We have now calculated the transverse speed of sound, shear modulus, density and maximum zone-centre phonon frequency without LO shift for 11 crystals that contain oxygen, using PET-OMAD-S in UPET, and the results are collected in the table.

```
crystal            transverse speed of sound (km/s)  shear modulus (GPa)  density (g/cm³)  max. phonon at Γ, no LO shift (cm⁻¹)
BaW2O6 (P-31m)                                  1.7                   22            7.311                                   646
SiO2 (I-42d)                                    3.7                   29            2.182                                  1091
WSnO5 (Pmc2_1)                                  2.3                   29            5.735                                  1012
Li6WSiO8 (Pm)                                   3.1                   37            3.764                                   913
SiO2 (P3_221)                                   4.0                   41            2.580                                  1125
BiVO4 (I4_1/a)                                  2.6                   48            7.129                                   796
Ba2VInO6 (P4/mmm)                               3.4                   78            6.597                                   735
TaAl2BiO8 (P2)                                  3.4                   87            7.578                                   791
K2TaSbO6 (Fm-3m)                                4.3                  115            6.279                                   855
Re3MoO12 (Im-3m)                                4.4                  129            6.620                                   953
Na2MoSiO6 (R-3)                                 5.4                  130            4.446                                   920
```

- The density ranges from 2.182 g/cm³ for SiO2 (I-42d) up to 7.578 g/cm³ for TaAl2BiO8.
- As a rough rule here, the higher the density, the lower the maximum zone-centre phonon frequency without LO shift.
- Compare WSnO5 with Li6WSiO8. The density is higher for WSnO5 (5.735 g/cm³ against 3.764 g/cm³), but the maximum zone-centre phonon frequency without LO shift of WSnO5 is higher (1012 cm⁻¹ against 913 cm⁻¹).